**Calculated volume per atom and density of crystals of space group Pm-3n**

We calculated the volume per atom and density of 7 crystals of space group Pm-3n with r2SCAN, using GPAW, and collected the results in this table.

| crystal | volume per atom (Å³) | density (g/cm³) |
|---|---|---|
| Nb3Rh | 17.1 | 9.272 |
| Nb3Ir | 17.1 | 11.459 |
| V3Sb | 14.9 | 7.653 |
| GaMo3 | 15.1 | 9.834 |
| Mo3Si | 14.6 | 8.981 |
| Ti3Sb | 17.6 | 6.267 |
| Nb3Co | 16.1 | 8.682 |

The largest volume per atom in the table belongs to Ti3Sb, at 17.6 Å³, and the smallest volume per atom belongs to Mo3Si, at 14.6 Å³. In this table, the density and the volume per atom don't seem to be related in any clear way. For reference, density equals mean atomic mass over volume per atom. Taking the mass in u and the volume in Å³, a factor of 1.6605 converts the result to g/cm³. The 3 crystals that contain niobium have a mean volume per atom of 16.8 Å³, the others one of 15.6 Å³.